## Surface energy and mean nearest-neighbour distance for films with (11-20) faces

Calculated values of surface energy and mean nearest-neighbour distance are reported here for 9 films with (11-20) faces. They were obtained with UPET at the PET-MAD-S 1.6 level.

| crystal | crystal structure | film | surface energy (J/m²) | mean nearest-neighbour distance (Å) |
|---|---|---|---|---|
| AlAgTe2(11-20) | P3m1 | 8.8 Å | 0.10 | 2.619 |
| HgS(11-20) | wurtzite | 8.3 Å | 0.20 | 2.472 |
| Sr2IBrCl2(11-20) | R3m | 4.8 Å | 0.24 | 2.906 |
| Ga2SbAs(11-20) | R3m | 6.4 Å | 0.60 | 2.492 |
| Si3Ge3Sn2C2(11-20) | R3m | 7.5 Å | 0.67 | 2.134 |
| SrCuAs(11-20) | P6_3/mmc | 4.2 Å | 0.91 | 2.527 |
| SrCaCu2P2(11-20) | P-3m1 | 8.0 Å | 1.13 | 2.472 |
| HfNbAlC(11-20) | P-3m1 | 6.4 Å | 2.47 | 2.272 |
| TiNb2MoN4(11-20) | P-6m2 | 7.3 Å | 2.75 | 2.086 |

- Across the table, the surface energy is highest for TiNb2MoN4(11-20) (2.75 J/m²) and lowest for AlAgTe2(11-20) (0.10 J/m²).
- In most cases, a crystal whose mean nearest-neighbour distance is larger has a surface energy that is lower.
- SrCuAs(11-20) and HgS(11-20) provide a counterexample. The mean nearest-neighbour distance of SrCuAs(11-20) is larger (2.527 Å against 2.472 Å), but the surface energy of SrCuAs(11-20) is higher (0.91 J/m² against 0.20 J/m²).
- SrCaCu2P2(11-20) and Si3Ge3Sn2C2(11-20) also run counter to the trend: although the mean nearest-neighbour distance of SrCaCu2P2(11-20) is larger (2.472 Å compared with 2.134 Å), its surface energy, at 1.13 J/m², is higher than that of Si3Ge3Sn2C2(11-20), at 0.67 J/m².